We calculated the c-axis product of resistivity and mean free path, volume per atom and c-axis phonon-limited resistivity at 300 K of 14 crystals that contain zinc with r2SCAN, using the unnamed plane-wave code. The results are shown in the table below.

```
crystal            c-axis product of resistivity and mean free path (×10⁻¹⁶ Ω m²)  volume per atom (Å³)  c-axis phonon-limited resistivity at 300 K (μΩ cm)
Y3Mg2Zn (P-3m1)                                                              13.7                 25.88                                                  55
Y3Zn2Ag (P4/mmm)                                                             16.5                 23.00                                                  58
Y3Zn2Au (P4/mmm)                                                             19.0                 22.74                                                  61
LaZnSi (P6_3/mmc)                                                            22.0                 22.53                                                  82
Y3Zn2Pd (P4/mmm)                                                             21.2                 22.16                                                  54
Y3Zn2Cu (P4/mmm)                                                             16.6                 22.01                                                  58
SrZnCuGe2 (I-4m2)                                                            23.5                 19.17                                                  19
SrZn5 (P6/mmm)                                                               11.1                 18.18                                                  11
Ti3Zn2W (P4/mmm)                                                             36.9                 15.64                                                  87
ZnPt (WC type)                                                                7.3                 14.55                                                   5
Zn3Pt (P-6m2)                                                                 9.3                 14.48                                                   8
ZnPt (P4/mmm)                                                                 8.1                 14.15                                                   2
ZnPd (P4/mmm)                                                                 7.4                 13.92                                                   3
ZnNiCu2 (P4/mmm)                                                             18.8                 11.51                                                   7
```

There is a tendency in the table: where the c-axis phonon-limited resistivity at 300 K is higher, the c-axis product of resistivity and mean free path is usually larger as well. It is a tendency, not a strict law, so some crystals may not follow it. Y3Zn2Ag does not follow this pattern. Its c-axis phonon-limited resistivity at 300 K of 58 μΩ cm is higher than the 19 μΩ cm of SrZnCuGe2, yet its c-axis product of resistivity and mean free path, 16.5 ×10⁻¹⁶ Ω m², is smaller than that of SrZnCuGe2 (23.5 ×10⁻¹⁶ Ω m²). Consider the series Y3Zn2Cu 16.6 ×10⁻¹⁶ Ω m², Y3Zn2Ag 16.5 ×10⁻¹⁶ Ω m², Y3Zn2Au 19.0 ×10⁻¹⁶ Ω m². Only one element changes here, each time to the next one down the same group. The c-axis product of resistivity and mean free path does not move steadily in one direction along the series. We can split the table into two groups. The 3 crystals that contain platinum have an average c-axis product of resistivity and mean free path of 8.2 ×10⁻¹⁶ Ω m², and the other crystals average 18.8 ×10⁻¹⁶ Ω m².